For 11 crystals of space group Pmmm that contain oxygen, the following table gives the formation energy and minimum direct gap as calculated with PBE in VASP 6.6.1.

| crystal | formation energy (eV/atom) | minimum direct gap (eV) |
|---|---|---|
| BaCaZrHfO6 | -3.2674 | 3.438 |
| Ba2Hf2SO5 | -2.9665 | 2.394 |
| ZrHfTi2O8 | -3.2077 | 1.883 |
| ZrHfSi2O8 | -2.7608 | 1.782 |
| HfSi2SnO8 | -2.3495 | 1.731 |
| BaSrZrPbO6 | -2.4769 | 1.713 |
| Hf3GeO8 | -3.0045 | 1.474 |
| HfGe3O8 | -2.0297 | 1.037 |
| W3MoO12 | -2.0756 | 0.402 |
| ZrSi2PbO8 | -2.0250 | 0.227 |
| Rb3K3Ag2O2 | -0.5687 | 0.186 |

BaCaZrHfO6 has the largest minimum direct gap in the table, 3.438 eV, and Rb3K3Ag2O2 has the smallest, 0.186 eV. The table shows a general tendency for the minimum direct gap to decrease as the formation energy increases, although not in every case. ZrHfSi2O8 and Hf3GeO8 go against this tendency: ZrHfSi2O8 has the higher formation energy (-2.7608 eV/atom against -3.0045 eV/atom), yet its minimum direct gap is larger (1.782 eV against 1.474 eV). Splitting the table, we find a mean minimum direct gap of 2.515 eV for the 3 crystals that contain barium and of 1.090 eV for the rest. The calculations do not establish that all of these crystals can be made. Several of them exist only in theory.